### Table of change in volume per atom and distance to the site's neighbours for point defects in crystals that contain carbon

The table lists the change in volume per atom and distance to the site's neighbours of 11 point defects in crystals that contain carbon, calculated with MACE-MPA-0 in MACE 0.3.16.

```json
[
  {"crystal": "SnC", "crystal structure": "zinc blende", "defect": "6.25% B", "change in volume (%)": -3.85, "mean distance to neighbours (Å)": 1.8251},
  {"crystal": "SiC", "crystal structure": "P3m1", "defect": "B-doped, cell of 40 atoms", "change in volume (%)": 0.85, "mean distance to neighbours (Å)": 1.9206},
  {"crystal": "Ga2CS", "crystal structure": "P3m1", "defect": "Si-doped, +2% biaxial strain in the (0001) plane, cell of 36 atoms", "change in volume (%)": -0.50, "mean distance to neighbours (Å)": 1.9560},
  {"crystal": "GeSnC2", "crystal structure": "P3m1", "defect": "Ga-doped, cell of 32 atoms", "change in volume (%)": -0.22, "mean distance to neighbours (Å)": 2.0889},
  {"crystal": "Hf2CO", "crystal structure": "R-3m", "defect": "25% N", "change in volume (%)": -0.96, "mean distance to neighbours (Å)": 2.2171},
  {"crystal": "TaNbC2", "crystal structure": "P-6m2", "defect": "12.5% O", "change in volume (%)": -0.35, "mean distance to neighbours (Å)": 2.2215},
  {"crystal": "Hf3TiCN3", "crystal structure": "P4mm", "defect": "8.33% Nb", "change in volume (%)": -0.49, "mean distance to neighbours (Å)": 2.2547},
  {"crystal": "TaSiC2", "crystal structure": "P3m1", "defect": "As-doped, cell of 48 atoms", "change in volume (%)": 2.68, "mean distance to neighbours (Å)": 2.2616},
  {"crystal": "Ta3Nb2C5", "crystal structure": "I4/mmm", "defect": "20% B", "change in volume (%)": 1.70, "mean distance to neighbours (Å)": 2.2665},
  {"crystal": "Ta2Nb4C3N3", "crystal structure": "P3m1", "defect": "11.1% Si", "change in volume (%)": 2.46, "mean distance to neighbours (Å)": 2.4116},
  {"crystal": "Zr4Nb2C3N3", "crystal structure": "P-3m1", "defect": "11.1% P", "change in volume (%)": 1.77, "mean distance to neighbours (Å)": 2.4899}
]
```

Of all entries, Zr4Nb2C3N3 with 11.1% P has the largest distance to the site's neighbours, at 2.4899 Å, and SnC with 6.25% B the smallest, at 1.8251 Å. The distance to the site's neighbours and the change in volume per atom largely increase together: the larger the change in volume per atom, the larger the distance to the site's neighbours in most cases. Against this tendency, the distance to the site's neighbours of B-doped SiC (1.9206 Å) is smaller than that of Hf2CO with 25% N (2.2171 Å), even though the change in volume per atom of B-doped SiC (0.85 %) is larger than that of Hf2CO with 25% N (−0.96 %). Averaged over the 3 crystals that contain nitrogen, the distance to the site's neighbours is 2.3854 Å. For the other crystals the average is 2.0947 Å.